In this table you will find 6 crystals that contain sulfur. I computed their band gaps with DD-PBE0, running the unnamed code. I should add that the structures themselves were relaxed earlier with r2SCAN+D3(BJ), not with the method used for these values. The column with the mean atomic mass needs no calculation, since the formula already fixes it.

| crystal | band gap (eV) | mean atomic mass (u) |
|---|---|---|
| HfS2 (CdI2 type) | 1.79 | 80.87 |
| ZrHf3S8 (P-3m1) | 1.69 | 73.60 |
| ZrHfS4 (P2/m) | 1.62 | 66.33 |
| Zr3HfS8 (P-3m1) | 1.56 | 59.05 |
| ZrS2 (R-3m) | 1.65 | 51.78 |
| ZrS2 (CdI2 type) | 1.54 | 51.78 |

The band gap ranges from 1.54 eV for ZrS2 (CdI2 type) up to 1.79 eV for HfS2. On the whole, crystals with a larger band gap also have a higher mean atomic mass, though the rule is not strict. Compare ZrS2 (R-3m) and Zr3HfS8. The band gap is 1.65 eV for ZrS2 (R-3m) and 1.56 eV for Zr3HfS8, the mean atomic mass 51.78 u and 59.05 u. Here the crystal with the larger band gap has the lower mean atomic mass, contrary to the trend.